## Calculated volume per atom and density of crystals that contain silicon

SevenNet calculations at the SevenNet-l3i5 level were carried out for 12 crystals that contain silicon, and the resulting volume per atom and density are tabulated below.

```
crystal           structure  volume per atom (Å³)  density (g/cm³)
HfCo2SiGe              Cmcm                13.934            9.464
SiGePb4              P4/mmm                29.994            8.577
WMoSi3Ge               P4mm                14.141            8.546
Ta2VSi6                Fmmm                14.131            7.590
Si5Pb3                 C222                22.538            7.018
NiMoSi         half-Heusler                14.614            6.921
V4Co4SiGe3            P-43m                13.980            6.785
HfTi4Nb5Si6            Amm2                15.912            6.542
Hf2Si4GeSnO16         P-4m2                10.708            5.923
Ba3SiO5              I4/mcm                17.340            5.534
NaLaSi2O6            P4/mmm                 9.824            5.309
Zn3Si2GeP6               C2                19.726            3.583
```

No systematic connection is found between the volume per atom and the density of the crystals listed. Density is obtained as the mean atomic mass divided by the volume per atom. With the mass in u and the volume in Å³, the quotient is multiplied by 1.6605 to give g/cm³.

The density ranges from 3.583 g/cm³ for Zn3Si2GeP6 to 9.464 g/cm³ for HfCo2SiGe. A close match in the volume per atom is found between HfCo2SiGe and V4Co4SiGe3 (13.934 Å³ and 13.980 Å³). Their densities, 9.464 g/cm³ and 6.785 g/cm³, are clearly apart. When the 3 crystals that contain oxygen are taken separately, their mean density is 5.589 g/cm³, against 7.225 g/cm³ for all others.